**A comparison of electron affinity, band gap and ionisation energy among films with (100) faces**

The electron affinity, band gap and ionisation energy shown below for 11 films with (100) faces were calculated with HSE06@PBE, with every run done in GPAW. The atomic positions and cell shapes had already been relaxed with PBEsol, not with the method used for these calculations.

```
crystal,crystal structure,film,electron affinity (eV),band gap (eV),ionisation energy (eV)
Pb5TeSe4(100),C2/m,6.3 Å,3.945,1.0,4.978
Mg2HgTe2Se(100),Imm2,9.0 Å,3.667,2.2,5.909
Mg3ZnSnO5(100),–,"9 Å, Sn at the surface",4.305,2.3,6.594
Rb2S3(100),Cmc2_1,11.0 Å,2.708,2.5,5.200
ZnCd2SeS2(100),I-4m2,4.1 Å,3.361,2.9,6.229
HfSnO4(100),Cmmm,13.6 Å,5.623,3.2,8.774
Ag3PS4(100),Pmn2_1,7.5 Å,3.217,3.3,6.480
GaAlN2(100),Pmn2_1,9.4 Å,3.039,3.7,6.785
Li2SnO3(100),Cmc2_1,10.1 Å,3.541,3.9,7.472
ZrGeO4(100),C2/m,5.6 Å,2.557,5.3,7.877
HfO2(100),rutile,7.2 Å,3.056,5.7,8.767
```

On the whole, the higher the ionisation energy, the larger the band gap. HfSnO4(100) goes against the trend when set beside Li2SnO3(100). Its ionisation energy is higher, 8.774 eV against 7.472 eV, while its band gap is smaller, 3.2 eV against 3.9 eV. The tendency fails for Mg3ZnSnO5(100) and ZnCd2SeS2(100) as well. Although Mg3ZnSnO5(100) is the one with the higher ionisation energy, at 6.594 eV versus 6.229 eV, its band gap of 2.3 eV is smaller than the 2.9 eV of ZnCd2SeS2(100).